### Computed minimum direct gap, density and mean nearest-neighbour distance for crystals that contain zinc

Listed below are the minimum direct gap, density and mean nearest-neighbour distance of 13 crystals that contain zinc, as calculated with PBEsol in VASP 6.6.1. No calculation is required for the mean atomic mass, which is determined by the formula.

\begin{tabular}{lrrrrr}
\hline
crystal & structure & minimum direct gap (eV) & mean atomic mass (u) & density (g/cm³) & mean nearest-neighbour distance (Å) \\
\hline
ZnPbS2 & Pmmn & 1.064 & 84.2 & 6.72 & 2.5537 \\
Zn3HgSe4 & R3m & 0.155 & 89.1 & 6.18 & 2.4637 \\
Zn3Sn2O5 & R3m & 0.684 & 51.4 & 6.16 & 2.0594 \\
ZnGaNO & Pmc2\_1 & 1.180 & 41.3 & 5.88 & 1.9189 \\
MgZn2SnO4 & Cm & 1.290 & 42.2 & 5.36 & 1.9977 \\
MgZn3Te4 & I-42m & 1.412 & 91.4 & 5.18 & 2.6494 \\
Zn2Al2O5 & P6\_3/mmc & 2.047 & 29.4 & 4.77 & 1.9155 \\
Mg3ZnSe4 & Cmmm & 0.643 & 56.8 & 4.77 & 2.6814 \\
Zn4SeS3 & Pmm2 & 1.732 & 54.6 & 4.54 & 2.3343 \\
Zn2CdS3 & P6\_3mc & 1.463 & 56.6 & 4.47 & 2.3509 \\
MgZnO2 & Pna2\_1 & 2.063 & 30.4 & 4.26 & 1.9679 \\
MgZn4S5 & R3m & 2.179 & 44.6 & 3.73 & 2.3295 \\
Mg3ZnS4 & Cmmm & 1.399 & 33.3 & 3.26 & 2.5553 \\
\hline
\end{tabular}

An inverse relation between density and minimum direct gap is seen: the crystals with a higher density mostly show a smaller minimum direct gap. An exception to this tendency is provided by Zn2Al2O5 and Mg3ZnS4: Zn2Al2O5 has the higher density of the two (4.77 g/cm³ against 3.26 g/cm³), yet its minimum direct gap (2.047 eV) is larger than that of Mg3ZnS4 (1.399 eV). In the comparison of ZnGaNO with Mg3ZnSe4, a similar deviation is observed. The higher density is found for ZnGaNO, with 5.88 g/cm³ against 4.77 g/cm³, while the minimum direct gap of ZnGaNO, 1.180 eV, is larger than the 0.643 eV calculated for Mg3ZnSe4. The largest minimum direct gap in the table is found for MgZn4S5 (2.179 eV), and the smallest minimum direct gap for Zn3HgSe4 (0.155 eV).